I ran PBEsol calculations in Quantum ESPRESSO 7.5 on 8 crystals of four elements, and the table below collects their elastic constant C33, elastic constant C11 and shear modulus.

| crystal | C33 (GPa) | C11 (GPa) | shear modulus (GPa) |
|---|---|---|---|
| GaInCdSe4 (I-4) | 49 | 49.39 | 18.7 |
| GeSnSeS (R3m) | 58 | 104.56 | 30.4 |
| Al3GaSb2As2 (P-4m2) | 90 | 115.53 | 34.2 |
| Al3B2As3P2 (R3m) | 224 | 160.12 | 53.3 |
| AlB2SbP2 (I-4m2) | 215 | 226.41 | 78.7 |
| Sr2ZrTiO6 (P4/mmm) | 340 | 309.89 | 104.0 |
| ScAl2InN4 (P4mm) | 346 | 431.02 | 144.4 |
| HfTaNbC3 (I4mm) | 687 | 575.27 | 216.7 |

HfTaNbC3 has the highest shear modulus here (216.7 GPa), while GaInCdSe4 has the lowest (18.7 GPa). Ranking the crystals by shear modulus gives the same ranking as by elastic constant C11, with no exceptions.